**Summary of surface energy, mean nearest-neighbour distance, work function and density of states near the Fermi level across films that contain selenium**

Below are 11 films that contain selenium with their surface energy, mean nearest-neighbour distance, work function and density of states near the Fermi level. All values were calculated with r2SCAN in the unnamed code.

```
crystal         crystal structure    film  surface energy (J/m²)  mean nearest-neighbour distance (Å)  work function (eV)  DOS within 0.2 eV of the Fermi level (states/eV per atom)
CsSeO4(001)              I4_1/amd   7.3 Å                  0.124                               1.8824                 7.5                                                       1.36
CuSe(110)             zinc blende   5.7 Å                  0.564                               2.3019                 5.8                                                       1.16
KNi2Se2(100)               I4/mmm   5.8 Å                  0.478                               2.4763                 3.8                                                       1.06
ZnNiSe2(11-20)               R-3m   3.6 Å                  0.453                               2.3139                 5.1                                                       0.95
TiSe(001)                    Pnma   6.3 Å                  0.847                               2.5535                 4.1                                                       0.79
Ni3Se4(001)                  C2/m   5.3 Å                  0.714                               2.2245                 5.4                                                       0.75
Ag4TeSe5(110)                I4/m  18.5 Å                  0.411                               2.7152                 5.0                                                       0.49
CuPSe(001)                   Pnma  10.7 Å                  1.093                               2.2099                 5.2                                                       0.48
PdAsSe(110)                 P2_13  12.9 Å                  0.754                               2.4287                 5.2                                                       0.39
TlCu2Se2(100)              I4/mmm   3.8 Å                  0.299                               2.4808                 5.1                                                       0.31
CdSe(110)               rock salt   9.9 Å                  0.641                               2.7479                 5.0                                                       0.13
```

CsSeO4(001) has the largest work function in the table, at 7.5 eV, and KNi2Se2(100) the smallest, at 3.8 eV. If you compare two crystals, the one with the larger mean nearest-neighbour distance usually has the smaller work function.

There are exceptions, such as Ag4TeSe5(110) compared with KNi2Se2(100). The mean nearest-neighbour distance is larger for Ag4TeSe5(110), at 2.7152 Å rather than 2.4763 Å, and yet the work function is larger, at 5.0 eV rather than 3.8 eV. Comparing CuSe(110) with CuPSe(001) turns up another exception. The mean nearest-neighbour distance of CuSe(110) is larger at 2.3019 Å, against 2.2099 Å for CuPSe(001), whereas its work function is larger, at 5.8 eV against 5.2 eV.